The table below holds the shear modulus, elastic constant C44 and Debye temperature of 10 crystals that contain rubidium, obtained from r2SCAN calculations performed in GPAW.

```
crystal                    shear modulus (GPa)  C44 (GPa)  elastic Debye temperature (K)
Rb2PtCl6 (Fm-3m)                          9.51         11                            171
Rb2PtI6 (Fm-3m)                           5.89          8                            104
Rb2NaYCl6 (Fm-3m)                        12.41          9                            227
Rb2SnCl6 (Fm-3m)                          8.18         10                            173
RbAu (CsCl type)                          9.18         11                            118
RbTlH2 (P4/mmm)                          10.10          4                            159
RbLiS (P6_3/mmc)                         19.55         18                            300
Rb2PbCl6 (Fm-3m)                          7.58         10                            154
RbKH2 (P4/mmm)                           11.46          5                            255
RbPbI3 (cubic perovskite)                 7.34          4                            116
```

In most cases, the shear modulus is higher where the Debye temperature is higher. Compared with RbTlH2, Rb2SnCl6 has a higher Debye temperature, 173 K against 159 K, and nevertheless a lower shear modulus, 8.18 GPa against 10.10 GPa.